Table of minimum direct gap, effective hole mass and formation energy for crystals that contain tungsten

Each row is one of 12 crystals that contain tungsten. The columns give the minimum direct gap, effective hole mass and formation energy. These were calculated in Quantum ESPRESSO with rev-vdW-DF2.

| crystal | structure | minimum direct gap (eV) | hole mass (mₑ) | formation energy (eV/atom) |
|---|---|---|---|---|
| W4Te7S | Pm | 0.73 | 1.79 | -0.1461 |
| WMo3Te6Se2 | Pm | 0.81 | 1.29 | -0.2767 |
| WMoTe4 | Cc | 0.89 | 1.41 | -0.1431 |
| WMo3Te4Se4 | Pm | 0.89 | 1.47 | -0.3897 |
| W2TeSe3 | Pmn2_1 | 1.00 | 1.00 | -0.4054 |
| W3MoSe8 | Pmm2 | 1.12 | 0.94 | -0.6102 |
| WMoSe4 | Pmma | 1.13 | 0.98 | -0.6201 |
| W4TeSe6S | Cm | 1.20 | 0.99 | -0.5247 |
| NbReW2S8 | Pmm2 | 1.30 | 0.74 | -1.0042 |
| WMo3S8 | Pmm2 | 1.45 | 0.75 | -1.0216 |
| WMoS4 | Pmma | 1.47 | 0.75 | -1.0045 |
| WMoS4 | P-6m2 | 1.52 | 0.73 | -1.0082 |

The minimum direct gap and the effective hole mass tend to move in opposite directions. A larger minimum direct gap mostly goes with a smaller effective hole mass. Compare W4TeSe6S and W3MoSe8. W4TeSe6S has a larger minimum direct gap, 1.20 eV against 1.12 eV. Yet its effective hole mass is larger, 0.99 mₑ against 0.94 mₑ.